Here are 13 crystals that contain nickel with their minimum optical phonon frequency and bulk modulus. Every value comes from a PET-OMat-S calculation in UPET.

| crystal | min. optical phonon at Γ (cm⁻¹) | bulk modulus (GPa) |
|---|---|---|
| CoNiCu2 (I-4m2) | 187 | 172 |
| AlNiCu2 (P4/mmm) | 166 | 151 |
| Co3Ni3Pd (R3) | 145 | 173 |
| FeCo2Ni (Pmm2) | 132 | 175 |
| Ni2PdPt (I4/mmm) | 115 | 195 |
| CoNi4Si10 (C2/m) | 109 | 144 |
| HfNiRuSi2 (I-4m2) | 102 | 186 |
| Ni3Pd (P6_3/mmc) | 95 | 187 |
| Al4NiRu (R-3m) | 95 | 114 |
| Co2Ni9Pt (P4/mmm) | 93 | 198 |
| Zn4Ni5Si (P4/mmm) | 68 | 149 |
| ZrNi6Si3Ge3 (P-6m2) | −88 | 156 |
| La2NiSiO6 (P4/mmm) | −171 | 175 |

The highest bulk modulus belongs to Co2Ni9Pt, at 198 GPa, and the lowest bulk modulus to Al4NiRu, at 114 GPa. In this table, minimum optical phonon frequency and bulk modulus show no clear relation. Split the table: the 3 crystals that contain palladium average 185 GPa in bulk modulus, the remaining ones 162 GPa. When a phonon frequency in the table is negative, read it as imaginary. The structure with that frequency is not stable in this form.